We calculate the defect formation energy and maximum shift of a host atom of 8 point defects in crystals that contain magnesium with PET-OMat-S, using UPET 0.3.1, and collect the results in the table below.

```json
[
  {"crystal": "Mg2AsH", "crystal structure": "P4/mmm", "defect": "H interstitial, cell of 33 atoms", "defect formation energy (eV)": 1.3, "max. shift of a host atom (Å)": 0.971},
  {"crystal": "Mg2ZnCdTe4", "crystal structure": "Cm", "defect": "Te vacancy (next to 3 Mg and 1 Zn), cell of 31 atoms", "defect formation energy (eV)": 3.3, "max. shift of a host atom (Å)": 0.705},
  {"crystal": "Na2MgZnAs2", "crystal structure": "P-4m2", "defect": "H interstitial, −2% biaxial strain in the (001) plane, cell of 25 atoms", "defect formation energy (eV)": 1.1, "max. shift of a host atom (Å)": 0.245},
  {"crystal": "MgZn3O4", "crystal structure": "Cm", "defect": "Zn vacancy (site 3 of 3), −2.4% biaxial strain in the (11-20) plane, cell of 31 atoms", "defect formation energy (eV)": 5.3, "max. shift of a host atom (Å)": 0.146},
  {"crystal": "MgZnSe2", "crystal structure": "P3m1", "defect": "Mg vacancy (site 2 of 3), cell of 35 atoms", "defect formation energy (eV)": 4.4, "max. shift of a host atom (Å)": 0.142},
  {"crystal": "La2MgNi2", "crystal structure": "P4/mbm", "defect": "Ni vacancy, cell of 29 atoms", "defect formation energy (eV)": 0.7, "max. shift of a host atom (Å)": 0.097},
  {"crystal": "Mg2ZnO3", "crystal structure": "Pmmm", "defect": "Mg-on-Zn antisite, cell of 48 atoms", "defect formation energy (eV)": -2.8, "max. shift of a host atom (Å)": 0.031},
  {"crystal": "MgSiN2", "crystal structure": "I-42d", "defect": "N vacancy, cell of 31 atoms", "defect formation energy (eV)": 4.4, "max. shift of a host atom (Å)": 0.029}
]
```

Among the crystals, the H interstitial in Mg2AsH reaches the largest maximum shift of a host atom with 0.971 Å, while the N vacancy in MgSiN2 shows the smallest maximum shift of a host atom with 0.029 Å. We find no clear connection between the maximum shift of a host atom and the defect formation energy here.

The protocol considers neutral defects only and references their energies to the pure elements for the exchanged atoms.